# Computed effective electron mass, effective hole mass and band gap of crystals of four elements

Calculations with r2SCAN, performed in VASP 6.6.1, yield the effective electron mass, effective hole mass and band gap of the 17 crystals of four elements listed below. All calculations use structures relaxed beforehand with PBE.

```
crystal      structure  electron mass (mₑ)  hole mass (mₑ)  band gap (eV)
Hf2VAlO8           I-4               3.042            3.02            2.0
BaTiAl2O6       P4/mmm               1.038            1.82            0.6
BaMgC2O6          R-3m               0.922            1.86            4.7
AlGaWO6        P-42_1m               0.782            1.72            1.8
TiSnPb2O6           Pm               0.607            0.64            2.4
Ti3Pt3SiGe2       C222               0.593            0.64            1.1
Si6GeSnO16        C2/m               0.436            1.34            3.9
Y2ScInN4          R-3m               0.431            0.58            1.2
Al6InAs6P         Imm2               0.372            0.30            1.6
ZrHfGe2O8         C2/m               0.359            1.72            1.9
Mg2Cd3SeS4         R3m               0.201            0.48            1.4
Cd3HgSe2S2          Pm               0.083            0.23            0.7
Al2Ga2Sb3As         Pm               0.074            0.11            0.4
Al2GaSb2As        P3m1               0.070            0.13            0.5
Al2Ga2InAs5         Cm               0.066            0.15            1.0
Al2In3Sb3P2       Imm2               0.063            0.12            0.5
AlGaSbAs            Pm               0.049            0.12            0.4
```

With respect to the effective hole mass, the extremes are Hf2VAlO8 at 3.02 mₑ and Al2Ga2Sb3As at 0.11 mₑ. The effective hole mass and the effective electron mass tend to rise together across the table. An exception is ZrHfGe2O8 compared with TiSnPb2O6. Although ZrHfGe2O8 has the larger effective hole mass, 1.72 mₑ against 0.64 mₑ, its effective electron mass of 0.359 mₑ is smaller than the 0.607 mₑ of TiSnPb2O6. A further exception is Al2Ga2InAs5, whose effective hole mass of 0.15 mₑ is larger than the 0.11 mₑ of Al2Ga2Sb3As, while its effective electron mass of 0.066 mₑ is smaller than that of Al2Ga2Sb3As (0.074 mₑ). A mean effective hole mass of 1.73 mₑ is found for the 7 crystals that contain oxygen, and one of 0.29 mₑ for the rest.